Calculated values of band gaps across crystals of space group Pm that contain sulfur

For 10 crystals of space group Pm that contain sulfur, we calculated the band gaps with LDA, using Quantum ESPRESSO, and the results are collected in the table below. The crystal structures used here had been relaxed beforehand with a different method, rev-vdW-DF2. Unlike the other columns, the mean atomic mass comes from the formula rather than from the calculations.

| crystal | band gap (eV) | mean atomic mass (u) |
|---|---|---|
| Ge4Se3S | 0.73 | 70 |
| Mo4Se5S3 | 0.74 | 73 |
| Mo4Te2Se3S3 | 0.64 | 81 |
| Mo4Te3Se3SO | 0.00 | 88 |
| WMo3Te4S4 | 0.47 | 93 |
| Mo4Te5S3 | 0.50 | 93 |
| PtMo3Te3Se4S | 0.00 | 101 |
| Pt2Mo2Te3Se4S | 0.00 | 109 |
| HfPtTe2S2 | 0.00 | 115 |
| Pt4Te3Se4S | 0.00 | 126 |

As a rule, though not without exceptions, a larger band gap goes along with a lower mean atomic mass in this set. The trend does not hold for WMo3Te4S4 and Mo4Te3Se3SO. Although the band gap of WMo3Te4S4, 0.47 eV, is larger than that of Mo4Te3Se3SO, 0.00 eV, its mean atomic mass is higher, at 93 u against 88 u. The mean band gap is 0.00 eV among the 4 crystals that contain platinum and 0.51 eV among the rest.

Measured band gaps are usually larger than those obtained with LDA.